Crystals of space group P4/mmm that contain molybdenum and their calculated product of resistivity and mean free path and elastic constant C44

For 14 crystals of space group P4/mmm that contain molybdenum we calculated the product of resistivity and mean free path and elastic constant C44 with PBEsol, using VASP 6.6.1, and the results are collected in the table below.

```
crystal    resistivity × mean free path (×10⁻¹⁶ Ω m²)  C44 (GPa)
Ta2VMo3                                           6.7      53.03
Ta3Mo                                             4.9      54.72
Ti2RuMo                                           6.7      75.27
NbMo2                                             7.2      79.83
TaMo2                                             7.7      90.71
NbMo5                                             7.0      99.30
TaMo3                                             7.2      99.91
Ta2WMo3                                           8.1     100.38
NbWMo2                                            7.4     100.83
InMo3                                            15.0     104.77
W3Mo                                              7.7     139.39
AlIrMo2                                          16.6     168.88
WMoSi2Ge2                                        46.3     182.00
NbMoSi4                                          21.9     201.53
```

The highest elastic constant C44 in the table belongs to NbMoSi4, at 201.53 GPa, while Ta2VMo3 has the lowest, at 53.03 GPa. The elastic constant C44 tends to follow the product of resistivity and mean free path, being higher for most crystals whose product of resistivity and mean free path is larger. A counterexample is TaMo2, whose product of resistivity and mean free path (7.7 ×10⁻¹⁶ Ω m²) is larger than that of TaMo3 (7.2 ×10⁻¹⁶ Ω m²) but whose elastic constant C44 (90.71 GPa) is lower than the value for TaMo3 (99.91 GPa).